The following table gives the longitudinal speed of sound and volume per atom for 6 crystals of two elements. Every entry is the result of a PET-OMat-S calculation performed with UPET 0.3.1.

```
crystal  structure  longitudinal speed of sound (km/s)  volume per atom (Å³)
HfC      rock salt                               6.016                  12.5
CoCu         Fd-3m                               5.410                  11.3
W5Mo2         C2/m                               5.309                  16.1
Si5Sn3        Amm2                               5.106                  25.7
ZnTe        P6_422                               3.679                  26.6
ThCo2       P6/mmm                               3.628                  17.9
```

A higher longitudinal speed of sound goes, in most cases, with a smaller volume per atom. Consider HfC and CoCu. The longitudinal speed of sound is 6.016 km/s for HfC and 5.410 km/s for CoCu, so HfC has the higher longitudinal speed of sound. Its volume per atom, however, is larger: 12.5 Å³, as against 11.3 Å³.

With a longitudinal speed of sound of 3.679 km/s, ZnTe is very close to ThCo2 at 3.628 km/s. The volume per atom, on the other hand, is 26.6 Å³ for ZnTe and 17.9 Å³ for ThCo2. Of the crystals in the table, ZnTe has the largest volume per atom, 26.6 Å³, and CoCu the smallest, 11.3 Å³.